Calculated maximum zone-centre phonon frequency without LO shift, volume per atom and minimum optical phonon frequency of crystals of space group Imm2 that contain germanium

For 8 crystals of space group Imm2 that contain germanium, the maximum zone-centre phonon frequency without LO shift, volume per atom and minimum optical phonon frequency were computed with PET-MAD-S 1.6 using UPET 0.3.1, and the results are given in the table.

| crystal | max. phonon at Γ, no LO shift (cm⁻¹) | volume per atom (Å³) | min. optical phonon at Γ (cm⁻¹) |
|---|---|---|---|
| GeSb2Te3Se | 176 | 31.50 | -98 |
| GeSb2Te2Se2 | 223 | 30.19 | -107 |
| Ge9Sn | 280 | 24.16 | 55 |
| SiGe2 | 400 | 21.88 | 91 |
| W3Si5Ge | 450 | 13.61 | 132 |
| Si2Ge | 482 | 20.97 | 109 |
| CaGe6N8 | 900 | 13.70 | 52 |
| GeSnC14 | 1195 | 7.70 | 196 |

Values of the minimum optical phonon frequency extend from 196 cm⁻¹ in the case of GeSnC14 to -107 cm⁻¹ in the case of GeSb2Te2Se2. Crystals with a higher minimum optical phonon frequency generally have a smaller volume per atom. Against this tendency, the volume per atom of SiGe2 is larger than that of CaGe6N8, 21.88 Å³ as opposed to 13.70 Å³, even though SiGe2 has the higher minimum optical phonon frequency of the two (91 cm⁻¹ as opposed to 52 cm⁻¹). The 3 crystals that contain silicon have a mean minimum optical phonon frequency of 111 cm⁻¹, compared with 20 cm⁻¹ for the rest. In the table of phonon frequencies, a negative value denotes an imaginary frequency, which indicates that the structure is not stable in this form.